Table of volume per atom and minimum direct gap for crystals of space group Cm

Each row of the table is one of 13 crystals of space group Cm. The columns give volume per atom and minimum direct gap, calculated with PBEsol and the program VASP 6.6.1.

| crystal | volume per atom (Å³) | minimum direct gap (eV) |
|---|---|---|
| Al2In4As3P3 | 24.903 | 0.684 |
| CaAlTlN2 | 14.405 | 1.475 |
| Mg3ZnCd2Te6 | 32.673 | 1.302 |
| YScGa4N6 | 12.665 | 2.727 |
| Al3Ga4P3N4 | 14.343 | 0.295 |
| MgVAsO6 | 12.441 | 2.231 |
| ZnCd2HgS4 | 23.459 | 0.347 |
| Ga5As3P2 | 21.588 | 0.928 |
| Al2GaSb3 | 29.085 | 0.591 |
| AlInBN3 | 10.068 | 1.741 |
| Sn4Se5S3 | 25.209 | 0.252 |
| Al3Ga3InP7 | 20.942 | 1.524 |
| MgZr2ZnO6 | 10.919 | 2.762 |

For Mg3ZnCd2Te6 the volume per atom is 32.673 Å³, the largest value in the table. For AlInBN3 it is 10.068 Å³, the smallest value. There is a general trend between the minimum direct gap and the volume per atom. It is not strict, but a larger minimum direct gap mostly means a smaller volume per atom. An exception to the trend: Mg3ZnCd2Te6 has a larger minimum direct gap than Al3Ga4P3N4 (1.302 eV against 0.295 eV), but a larger volume per atom (32.673 Å³ against 14.343 Å³).